Band gap, mean nearest-neighbour distance and formation energy of crystals that contain aluminium

The table below lists band gap, mean nearest-neighbour distance and formation energy for 13 crystals that contain aluminium, calculated with r2SCAN+D4 in VASP.

| crystal | band gap (eV) | mean nearest-neighbour distance (Å) | formation energy (eV/atom) |
|---|---|---|---|
| Al4PN3 (Cm) | 0.82 | 1.9519 | −1.1867 |
| AlGa3BiAs3 (Amm2) | 0.00 | 2.4825 | −0.3067 |
| Al3Cu (P4/mmm) | 0.00 | 2.6238 | −0.0924 |
| Al2GaInSb4 (P-4m2) | 0.81 | 2.6850 | −0.2105 |
| Al5InAs5P (Cm) | 1.53 | 2.4418 | −0.5749 |
| AlSe (C2/m) | 1.56 | 2.4500 | −0.7646 |
| Al5SbAs5P (Cm) | 0.37 | 2.4441 | −0.4031 |
| AlGaPN (R3m) | 0.00 | 2.0592 | −0.6475 |
| Al3Cu (Cu3Au type) | 0.00 | 2.7357 | −0.0280 |
| AlAs (rock salt) | 0.00 | 2.6182 | −0.2756 |
| Al4As3P (Amm2) | 1.63 | 2.4092 | −0.6369 |
| AlB2AsP2 (I-4m2) | 0.87 | 2.0826 | −0.2646 |
| Al5GaAs5P (Cm) | 1.72 | 2.4208 | −0.6000 |

Al3Cu (Cu3Au type) has the largest mean nearest-neighbour distance here, at 2.7357 Å, and Al4PN3 the smallest, at 1.9519 Å. In most pairs of crystals, the one with the higher formation energy also has the larger mean nearest-neighbour distance. AlB2AsP2 and AlSe go against this tendency. AlB2AsP2 has the higher formation energy (−0.2646 eV/atom against −0.7646 eV/atom), yet its mean nearest-neighbour distance is smaller (2.0826 Å against 2.4500 Å).